For this exercise I calculated the minimum optical phonon frequency, density and shear modulus of 15 crystals of three elements with PET-OMAD-S, running UPET 0.3.1, and collected the results in the table below. Unlike the other columns, the mean atomic mass needs no calculation beyond the formula.

| crystal | structure | mean atomic mass (u) | min. optical phonon at Γ (cm⁻¹) | density (g/cm³) | shear modulus (GPa) |
|---|---|---|---|---|---|
| Zr3Si3N8 | P-6 | 33.6 | -142 | 4.1 | 29.12 |
| Sc3NbN4 | Pm-3m | 35.5 | 227 | 5.5 | 175.96 |
| Sr2HgH6 | I4/mmm | 42.4 | -292 | 5.7 | 19.88 |
| ZrVN | P4/nmm | 52.1 | 158 | 6.9 | 122.80 |
| Na3SbSe4 | I-43m | 63.3 | 61 | 4.1 | 6.95 |
| Ta2Nb3C5 | Amm2 | 70.1 | 84 | 10.3 | 117.12 |
| Ta6VC7 | Immm | 87.2 | 66 | 13.6 | 160.98 |
| In4As3P | Pm | 89.4 | 40 | 5.4 | 25.61 |
| ZrSn3Se8 | R-3m | 89.9 | 43 | 5.7 | 21.33 |
| TiPtSi | half-Heusler | 90.3 | 254 | 9.0 | 68.44 |
| TaNbSe3 | P2_1/m | 102.2 | 76 | 8.7 | 43.29 |
| MgPdBi | half-Heusler | 113.2 | 132 | 8.5 | 24.53 |
| GaIn5Sb6 | P3m1 | 114.5 | 22 | 5.7 | 19.29 |
| GePb2C | R3m | 124.8 | 38 | 8.4 | 18.28 |
| LuPd2Sn | Heusler | 126.6 | 75 | 11.6 | 31.18 |

A higher shear modulus tends to come with a higher minimum optical phonon frequency here, although the pattern is not strict. Not every pair fits. The minimum optical phonon frequency of Zr3Si3N8 is lower than that of Na3SbSe4 (-142 cm⁻¹ against 61 cm⁻¹), although the shear modulus of Zr3Si3N8 is higher (29.12 GPa against 6.95 GPa). The table lists the phonon frequencies. Where one of them is negative, the frequency is in fact imaginary, which shows that this form of the structure is not stable.